Table of mean nearest-neighbour distance and ionisation energy for sheets that contain selenium

For 10 sheets that contain selenium, the table gives the mean nearest-neighbour distance and ionisation energy as calculated with PBE+D3(BJ). The calculations were run in Quantum ESPRESSO.

| crystal | form | mean nearest-neighbour distance (Å) | ionisation energy (eV) |
|---|---|---|---|
| InCuP2Se6 | 2 layers | 2.28 | 5.63 |
| GaSe | 3 layers | 2.46 | 5.28 |
| GaInSeS | 2 layers | 2.51 | 5.77 |
| Al2TeSe | 2 layers | 2.55 | 5.32 |
| InSe | 3 layers | 2.69 | 5.52 |
| SnSe2 | 3 layers | 2.73 | 5.91 |
| Bi2Se2S | single layer | 2.87 | 5.96 |
| Sb2TeSe2 | 2 layers | 2.88 | 5.09 |
| Bi2Se3 | 2 layers | 2.90 | 5.59 |
| Sb2Te2Se | 3 layers | 2.98 | 4.63 |

At 2.98 Å, the mean nearest-neighbour distance of Sb2Te2Se is the largest in this set, while InCuP2Se6 has the smallest mean nearest-neighbour distance, 2.28 Å. Knowing the ionisation energy of a crystal in this set says little about its mean nearest-neighbour distance. A similar ionisation energy does not mean a similar mean nearest-neighbour distance here. The ionisation energy is 5.63 eV for InCuP2Se6 and 5.59 eV for Bi2Se3, while the mean nearest-neighbour distance is 2.28 Å and 2.90 Å.